# Computed elastic constant C13 and density of selected crystals of three elements

This table lists the elastic constant C13 and density of 12 crystals of three elements, calculated with PET-OMat-S in UPET.

<table>
<tr><th>crystal</th><th>C13 (GPa)</th><th>density (g/cm³)</th></tr>
<tr><td>TiTaW2 (P4/mmm)</td><td>178.96</td><td>14.92</td></tr>
<tr><td>Ta2CuRu (P4mm)</td><td>167.98</td><td>14.00</td></tr>
<tr><td>FeNi2Pt (R3m)</td><td>113.48</td><td>12.18</td></tr>
<tr><td>Zn2CoAu (P4/mmm)</td><td>119.57</td><td>11.48</td></tr>
<tr><td>Co3NiRu (I4mm)</td><td>173.29</td><td>9.62</td></tr>
<tr><td>AlCo6Mo (P4/mmm)</td><td>153.43</td><td>8.71</td></tr>
<tr><td>Nb3V3Fe2 (R3m)</td><td>155.31</td><td>7.85</td></tr>
<tr><td>K3NaHg8 (P3m1)</td><td>11.77</td><td>7.72</td></tr>
<tr><td>SrMnPb2 (I4/mmm)</td><td>18.85</td><td>7.48</td></tr>
<tr><td>Mg3Pt3As4 (P-43m)</td><td>64.42</td><td>7.35</td></tr>
<tr><td>In5As3P2 (R3m)</td><td>27.01</td><td>5.04</td></tr>
<tr><td>YAl3O6 (R3)</td><td>92.09</td><td>4.46</td></tr>
</table>

Of the crystals listed, TiTaW2 has the highest elastic constant C13 (178.96 GPa) and K3NaHg8 the lowest (11.77 GPa). The density and the elastic constant C13 broadly increase together: where the density is higher, the elastic constant C13 is usually higher. One case that departs from this is K3NaHg8, whose density of 7.72 g/cm³ exceeds the 4.46 g/cm³ of YAl3O6, while its elastic constant C13 of 11.77 GPa is lower than the 92.09 GPa of YAl3O6. A similar density does not imply a similar elastic constant C13: Nb3V3Fe2 (7.85 g/cm³, 155.31 GPa) and K3NaHg8 (7.72 g/cm³, 11.77 GPa) are an example. Separating the 3 crystals that contain cobalt from the others gives mean values of the elastic constant C13 of 148.76 GPa and 92.21 GPa, respectively.